The table lists the change in volume per atom, substitution energy and distance to the site's neighbours of 10 point defects in crystals that contain germanium, calculated with PBEsol in the unnamed code.

<table>
<tr><th>crystal</th><th>crystal structure</th><th>defect</th><th>change in volume (%)</th><th>substitution energy (eV)</th><th>mean distance to neighbours (Å)</th></tr>
<tr><td>GeO2</td><td>rutile</td><td>Cu-doped, cell of 24 atoms</td><td>0.6</td><td>5.3</td><td>1.92</td></tr>
<tr><td>Ge</td><td>P6_3/mmc</td><td>H-doped, cell of 48 atoms</td><td>-2.3</td><td>1.8</td><td>2.35</td></tr>
<tr><td>MgGeP2</td><td>I-42d</td><td>Au-doped, cell of 40 atoms</td><td>-0.8</td><td>1.5</td><td>2.43</td></tr>
<tr><td>Ag2HgGeTe3S</td><td>Cm</td><td>As-doped, cell of 32 atoms</td><td>0.8</td><td>1.0</td><td>2.48</td></tr>
<tr><td>ZnGeN2</td><td>Pna2_1</td><td>B-doped, cell of 32 atoms</td><td>-3.7</td><td>0.9</td><td>1.62</td></tr>
<tr><td>Ge15Sn</td><td>P3m1</td><td>Sb-doped, cell of 48 atoms</td><td>1.3</td><td>0.7</td><td>2.66</td></tr>
<tr><td>K2GeSnSb2</td><td>P3m1</td><td>In-doped, cell of 48 atoms</td><td>-0.1</td><td>0.6</td><td>2.90</td></tr>
<tr><td>Li4MgHg2Ge</td><td>R3m</td><td>Pb-doped, cell of 32 atoms</td><td>1.6</td><td>0.4</td><td>2.90</td></tr>
<tr><td>GeSn2Te4</td><td>P-1</td><td>Sb-doped, cell of 35 atoms</td><td>0.4</td><td>0.3</td><td>3.05</td></tr>
<tr><td>SiGe7</td><td>Pmn2_1</td><td>Al-doped, cell of 32 atoms</td><td>0.6</td><td>0.2</td><td>2.44</td></tr>
</table>

On the whole, the substitution energy and the distance to the site's neighbours move in opposite directions, with a higher substitution energy mostly matching a smaller distance to the site's neighbours. The tendency does not hold for In-doped K2GeSnSb2 and Al-doped SiGe7. Although In-doped K2GeSnSb2 has a higher substitution energy, 0.6 eV compared with 0.2 eV, its distance to the site's neighbours of 2.90 Å is larger than the 2.44 Å of Al-doped SiGe7. Of all crystals listed, Sb-doped GeSn2Te4 has the largest distance to the site's neighbours (3.05 Å), while B-doped ZnGeN2 has the smallest distance to the site's neighbours (1.62 Å). Separating the 3 crystals that contain tin from the rest gives mean distance to the site's neighbours values of 2.87 Å and 2.31 Å, respectively. Each defect is neutral. The reported energies correspond to exchange of atoms with the pure elements.